# Crystals with the wurtzite structure: calculated lattice parameter c and mean nearest-neighbour distance

This table collects calculated lattice parameter c and mean nearest-neighbour distance for 13 crystals with the wurtzite structure, obtained with vdW-DF-C09 in SIESTA 5.4.2.

```
crystal	c (Å)	mean nearest-neighbour distance (Å)
AlN	5.01	1.9000
GaN	5.22	1.9586
GaP	6.38	2.3747
AlP	6.39	2.3823
SiGe	6.50	2.4156
BeTe	6.56	2.4390
GaAs	6.65	2.4731
InP	6.88	2.5652
InAs	7.12	2.6547
GaSb	7.17	2.6686
AlSb	7.19	2.6785
InSb	7.62	2.8395
BiSe	9.84	2.9131
```

The values of mean nearest-neighbour distance span from 2.9131 Å for BiSe down to 1.9000 Å for AlN. Sorted by the mean nearest-neighbour distance, the crystals appear in exactly the same order as sorted by the lattice parameter c.